In this example we computed the defect formation energy and gap between filled and empty levels of 16 point defects in crystals that contain oxygen. Every calculation used PBEsol and was run in the unnamed code.

\begin{tabular}{lrrrr}
\hline
crystal & crystal structure & defect & defect formation energy (eV) & gap between filled and empty levels (eV) \\
\hline
CaMo2PbO8 & I-4 & H interstitial, cell of 25 atoms & 1.0 & 0.34 \\
SiO2 & P3\_121 & Li interstitial, cell of 28 atoms & 1.3 & 0.00 \\
TaAlO4 & Pbcn & O vacancy (next to 1 Al and 2 Ta), cell of 47 atoms & 6.6 & 0.52 \\
AgAuO & Cmme & Au-on-Ag antisite, cell of 24 atoms & 0.4 & 0.42 \\
Sc2AlInO6 & R3 & O vacancy (site 1 of 2), cell of 39 atoms & 5.6 & 1.93 \\
Al3GaO6 & Cm & Ga-on-Al antisite (site 3 of 3), cell of 30 atoms & 2.8 & 3.65 \\
AlGa2InO6 & R3 & In-on-Al antisite, cell of 40 atoms & 4.2 & 2.55 \\
LiTa2AgO6 & R3 & Ta vacancy (site 1 of 2), cell of 39 atoms & 12.8 & 0.00 \\
LaYNb2O8 & C2 & O vacancy (site 1 of 4), cell of 23 atoms & 5.8 & 0.86 \\
MgZnO2 & R3m & Mg-on-Zn antisite, cell of 28 atoms & -2.3 & 1.84 \\
Si3Sn9O16 & C222 & O vacancy (site 5 of 6), cell of 27 atoms & 3.6 & 0.00 \\
Li5TaO5 & C2/m & Ta-on-Li antisite (site 2 of 3), cell of 33 atoms & 4.1 & 0.49 \\
SrZrTeO6 & P312 & O vacancy, cell of 26 atoms & 3.0 & 2.12 \\
LiLa2FeO6 & R-3 & Li interstitial, cell of 41 atoms & -0.3 & 0.00 \\
GeO2 & P3\_121 & O vacancy, cell of 26 atoms & 0.7 & 3.14 \\
SrCaTi2O6 & I-42m & Sr-on-Ca antisite, cell of 40 atoms & -0.1 & 2.21 \\
\hline
\end{tabular}

The defect formation energy was highest for the Ta vacancy in LiTa2AgO6 at 12.8 eV and lowest for the Mg-on-Zn antisite in MgZnO2 at -2.3 eV. Sorting the crystals by defect formation energy did not put the gap between filled and empty levels in any clear order. Among the crystals, 3 contain tantalum. Their mean defect formation energy was 7.8 eV, while the others had a mean defect formation energy of 2.0 eV.

Each defect was neutral, and each defect energy was taken relative to the pure elements with which atoms were exchanged.